**Summary of surface energy, mean nearest-neighbour distance and minimum direct gap for films that contain oxygen**

Calculated values of surface energy, mean nearest-neighbour distance and minimum direct gap are given below for 16 films that contain oxygen. All calculations used PBEsol and were run in the unnamed code.

```
crystal,crystal structure,film,surface energy (J/m²),mean nearest-neighbour distance (Å),minimum direct gap (eV)
Ag2SeO4(001),Fddd,9.4 Å,0.4,1.8542,0.6
MgNiO3(0001),R-3,18.0 Å,0.8,1.8830,0.7
Ag2O(111),Pn-3m,5.4 Å,0.6,2.0455,0.7
NaBiO3(11-20),R-3,5.6 Å,0.7,2.0881,1.0
ZnO(100),P4_2/mnm,8.3 Å,0.7,1.8862,1.1
Mg2ZnO3(11-20),P-3m1,6.0 Å,2.0,1.9965,1.4
AlInO3(10-10),P6_3/mmc,8.5 Å,1.1,1.9053,1.6
SrZnO2(010),Pnma,6.6 Å,1.0,2.0400,1.8
Ba2Cu2O3(100),C2/m,12.9 Å,0.5,1.9705,1.9
Ta2O5(010),Pmmn,19.5 Å,0.7,1.9162,2.0
GaBiTeO6(11-20),P312,10.4 Å,1.1,1.9451,2.1
KLaTiO4(100),P4/nmm,5.7 Å,0.9,2.0827,2.6
Mg2V2O7(110),C2/m,15.1 Å,0.6,1.7679,2.7
PaYO4(110),I4_1/amd,7.5 Å,1.3,2.1762,3.1
CdSO4(100),Pmn2_1,16.3 Å,0.4,1.6094,3.4
SrTa2O6(11-20),P-31m,7.9 Å,1.0,1.9739,4.3
```

For minimum direct gap, the extremes are SrTa2O6(11-20) at 4.3 eV and Ag2SeO4(001) at 0.6 eV, the former being the largest and the latter the smallest in the table. No clear trend links minimum direct gap with surface energy across these crystals.